Listed are 8 films that contain molybdenum. For each, surface energy and work function were calculated with LDA, using SIESTA.

\begin{tabular}{lrrrr}
\hline
crystal & crystal structure & film & surface energy (J/m²) & work function (eV) \\
\hline
WMo2(001) & Fmmm & 20.0 Å & 3.4 & 4.54 \\
TiNbMo2(010) & Imm2 & 6.6 Å & 3.0 & 4.35 \\
TaMoN2(10-10) & P-3m1 & 4.9 Å & 2.5 & 4.70 \\
Pt2Mo(001) & Immm & 16.5 Å & 3.1 & 5.43 \\
MoN(11-20) & P6\_3/mmc & 7.1 Å & 3.1 & 4.25 \\
ZrMo2N3(10-10) & P6\_322 & 4.3 Å & 2.8 & 3.24 \\
VMoN2(10-10) & P-3m1 & 7.3 Å & 2.8 & 4.55 \\
TiMo(100) & Cmmm & 14.3 Å & 3.0 & 3.29 \\
\hline
\end{tabular}

Across the listed crystals, surface energy and work function vary without a clear connection. The largest value of surface energy belongs to WMo2(001) (3.4 J/m²), the smallest to TaMoN2(10-10) (2.5 J/m²). Crystals that contain nitrogen (4 entries) have a mean surface energy of 2.8 J/m², the others one of 3.1 J/m².